# Computed density of states near the Fermi level and density for crystals of four elements

For 8 crystals of four elements, the density of states near the Fermi level and density given below were obtained from PBEsol calculations carried out in VASP. The mean atomic mass listed in the table is obtained from the formula and does not depend on the calculations.

| crystal | DOS within 0.2 eV of the Fermi level (states/eV per atom) | mean atomic mass (u) | density (g/cm³) |
|---|---|---|---|
| FeNi3PtIr3 (P-4m2) | 1.2 | 125.5 | 16.640 |
| Li2VBiS6 (R-3) | 0.6 | 46.6 | 4.034 |
| BaSbPO2 (P4/mmm) | 0.5 | 64.4 | 5.892 |
| Rb2AlTlCl6 (P4/mmm) | 0.1 | 61.5 | 3.360 |
| MnFe2PtB4 (Pm) | 0.6 | 50.6 | 9.856 |
| LiLaRu2O6 (P4/mmm) | 0.7 | 44.4 | 6.327 |
| ScGe2SbTe2 (P4mm) | 0.5 | 94.5 | 6.788 |
| Pd3Ir3Si2Ge (P-6) | 0.7 | 113.9 | 13.270 |

Among these crystals, FeNi3PtIr3 has the highest density (16.640 g/cm³) and Rb2AlTlCl6 the lowest density (3.360 g/cm³). Density and density of states near the Fermi level are positively correlated in this set: crystals whose density is higher mostly have a higher density of states near the Fermi level. Compared with LiLaRu2O6, MnFe2PtB4 combines a higher density (9.856 g/cm³ versus 6.327 g/cm³) with a lower density of states near the Fermi level (0.6 states/eV per atom versus 0.7 states/eV per atom), contrary to the tendency stated above. The tendency is also not followed by ScGe2SbTe2 relative to Li2VBiS6. The density is higher for ScGe2SbTe2 (6.788 g/cm³) than for Li2VBiS6 (4.034 g/cm³), whereas the density of states near the Fermi level is lower for ScGe2SbTe2 (0.5 states/eV per atom) than for Li2VBiS6 (0.6 states/eV per atom).